Calculated band gap on the k-point mesh and net spin moment per atom of crystals of three elements

We calculate band gap on the k-point mesh and net spin moment per atom for 8 crystals of three elements with r2SCAN, using VASP, and list them below. A prior relaxation with PBE+U supplies the structures used here. Zero stands for any gap under 0.1 eV. The formula alone fixes the mean atomic mass, so no calculation enters that column.

| crystal | structure | gap on the k-point mesh (eV) | net moment per atom (μB) | mean atomic mass (u) |
|---|---|---|---|---|
| Ni2Cu2O3 | Fddd | 0.0 | 0.00 | 42 |
| CsMn2O3 | R-3m | 0.0 | 1.32 | 48 |
| LiMn8O13 | R-3 | 0.0 | 1.41 | 30 |
| NaMn2F6 | P321 | 0.0 | 1.00 | 27 |
| TaFeF6 | P4_2/mcm | 0.4 | 0.38 | 44 |
| Mn2Cd3O7 | I4/mmm | 0.9 | 0.00 | 47 |
| FeAgF4 | P2_1/c | 1.1 | 0.00 | 40 |
| Hf2NiO5 | Cmcm | 2.2 | 0.00 | 62 |

Across the table, net spin moments per atom and band gaps on the k-point mesh mostly move in opposite directions. Compare TaFeF6 with Ni2Cu2O3: the net spin moment per atom of TaFeF6 is larger at 0.38 μB (against 0.00 μB), but its band gap on the k-point mesh of 0.4 eV is larger than the 0.0 eV of Ni2Cu2O3.